### Computed entropy at 298 K, Grüneisen parameter and mean nearest-neighbour distance across crystals of three elements

For 7 crystals of three elements I computed the entropy at 298 K, Grüneisen parameter and mean nearest-neighbour distance with PET-OMAD-S in UPET 0.3.1, and the results are collected in the table below.

```
crystal,entropy at 298 K (J/(K·mol of atoms)),Grüneisen parameter at 300 K,mean nearest-neighbour distance (Å)
LuInPd2 (Heusler),45,2.6,2.8671
Ga2PN (R3m),23,1.0,2.0625
GaInF6 (R-3),25,0.6,1.9223
In4BiP3 (P-43m),37,0.7,2.6106
HfSn3O8 (Immm),19,0.8,2.0676
YAlAg2 (Heusler),42,2.4,2.9176
KLiTe (P6_3/mmc),40,1.5,3.0185
```

The mean nearest-neighbour distance spans from 1.9223 Å for GaInF6 up to 3.0185 Å for KLiTe. On the whole, a larger Grüneisen parameter goes along with a larger mean nearest-neighbour distance in this set. This does not hold for LuInPd2 and KLiTe: the Grüneisen parameter of LuInPd2 is larger (2.6 compared with 1.5), but its mean nearest-neighbour distance is smaller, 2.8671 Å against 3.0185 Å.